**Calculated maximum shift of a host atom, outward shift of the neighbours and defect formation energy of silicon vacancies**

Here we collect the maximum shift of a host atom, outward shift of the neighbours and defect formation energy of 13 silicon vacancies. The values come from calculations with r2SCAN, run in VASP 6.6.1.

\begin{tabular}{lrrrrr}
\hline
crystal & crystal structure & defect & max. shift of a host atom (Å) & mean outward shift of neighbours (Å) & defect formation energy (eV) \\
\hline
PdSi & Pnma & Si vacancy, cell of 31 atoms & 0.1 & 0.010 & 0.7 \\
W3MoSi6Ge2 & Pm & Si vacancy (next to 4 Ge, 1 Mo, 1 Si and 4 W), cell of 23 atoms & 0.2 & -0.026 & 2.2 \\
Si4GeC & P3m1 & Si vacancy (site 2 of 4), cell of 23 atoms & 0.2 & 0.240 & 3.5 \\
Si3Ge3N8 & P31c & Si vacancy, cell of 27 atoms & 0.3 & 0.118 & 11.7 \\
Zn2Si2GeO8 & C2/m & Si vacancy, cell of 25 atoms & 0.3 & 0.233 & 12.7 \\
ZnSiO3 & R32 & Si vacancy, cell of 39 atoms & 0.3 & 0.261 & 11.9 \\
Hf2Si3C5 & P3m1 & Si vacancy (site 3 of 3), cell of 29 atoms & 0.4 & 0.282 & 6.8 \\
Si7GeSn2 & Imm2 & Si vacancy (site 3 of 7), cell of 29 atoms & 0.4 & -0.288 & 1.8 \\
HfTi2Si3C6 & P31m & Si vacancy, cell of 35 atoms & 0.4 & 0.304 & 7.2 \\
SrSi2 & P4\_132 & Si vacancy, cell of 23 atoms & 0.4 & -0.007 & 0.5 \\
MgCuSi & P-62m & Si vacancy (next to 6 Cu and 3 Mg), cell of 26 atoms & 0.5 & -0.085 & 0.3 \\
Si5Sn & P2\_1/m & Si vacancy (site 3 of 5), cell of 23 atoms & 1.9 & -0.535 & 2.7 \\
Si4GePb & P3m1 & Si vacancy (site 2 of 4), cell of 23 atoms & 2.2 & -0.591 & 0.2 \\
\hline
\end{tabular}

The Si vacancy in Zn2Si2GeO8 has the highest defect formation energy in the table, 12.7 eV. The Si vacancy in Si4GePb has the lowest, 0.2 eV. Crystals with a higher defect formation energy mostly have a larger outward shift of the neighbours as well. An exception is the Si vacancy in Si5Sn. Its defect formation energy of 2.7 eV is higher than the 0.5 eV of the Si vacancy in SrSi2. Its outward shift of the neighbours of -0.535 Å is smaller than the -0.007 Å of the Si vacancy in SrSi2.

The defect energies assume neutral defects. Atoms are exchanged with the pure elements.